Using VASP 6.6.1 at the PBEsol level, we obtain the elastic constant C44 and shear modulus for 12 crystals of three elements. The table below summarizes them. The mean atomic mass does not come from the calculations. It follows directly from the formula.

| crystal | C44 (GPa) | shear modulus (GPa) | mean atomic mass (u) |
|---|---|---|---|
| KTlCl2 (P-3m1) | 12.6 | 8 | 79 |
| CsBrO3 (R3m) | 10.2 | 11 | 52 |
| Al3SbAs2 (I-4m2) | 44.6 | 35 | 59 |
| Ga2SbP (P3m1) | 29.8 | 36 | 73 |
| SrCa2F6 (P-3m1) | 45.3 | 38 | 31 |
| AlNiCu2 (F-43m) | 124.0 | 42 | 53 |
| CoPtSi (half-Heusler) | 61.0 | 79 | 94 |
| Ti2MnCo (P4/mmm) | 61.3 | 82 | 52 |
| WSiC2 (R3m) | 80.0 | 115 | 59 |
| Si2GeC3 (P6_3mc) | 147.2 | 174 | 27 |
| HfNbN2 (P-6m2) | 150.7 | 177 | 75 |
| HfTaN2 (P-3m1) | 204.4 | 209 | 97 |

Among these crystals, HfTaN2 has the highest shear modulus, 209 GPa, and KTlCl2 the lowest, 8 GPa. Crystals with a higher shear modulus mostly have a higher elastic constant C44 as well. Compare Ti2MnCo with AlNiCu2. The shear modulus of Ti2MnCo is higher (82 GPa against 42 GPa), while its elastic constant C44 is lower (61.3 GPa against 124.0 GPa).